Here we look at 6 crystals that contain gallium. For each one, the maximum atomic spin moment, elastic constant C11 and shear modulus were computed with r2SCAN, using VASP 6.6.1, and the results are collected in the table.

```
crystal,structure,max. spin moment of an atom (μB),C11 (GPa),shear modulus (GPa)
MnGaCo2,Heusler,3.03,255,99.8
GaFeCo2,Heusler,2.91,282,104.0
GdGaO3,cubic perovskite,6.75,378,116.8
MnGa2,P4/mmm,2.51,203,57.7
ZrGaCo2,Heusler,0.77,262,81.0
Ba2GaOsO6,Fm-3m,2.03,264,91.4
```

As a rough rule, crystals with a higher shear modulus also tend to have a larger maximum atomic spin moment. GaFeCo2 and MnGaCo2 run against this tendency. GaFeCo2 has the higher shear modulus of the two (104.0 GPa and 99.8 GPa), while its maximum atomic spin moment is smaller (2.91 μB and 3.03 μB). Scanning the maximum atomic spin moment column, you will find the largest value for GdGaO3, at 6.75 μB, and the smallest for ZrGaCo2, at 0.77 μB.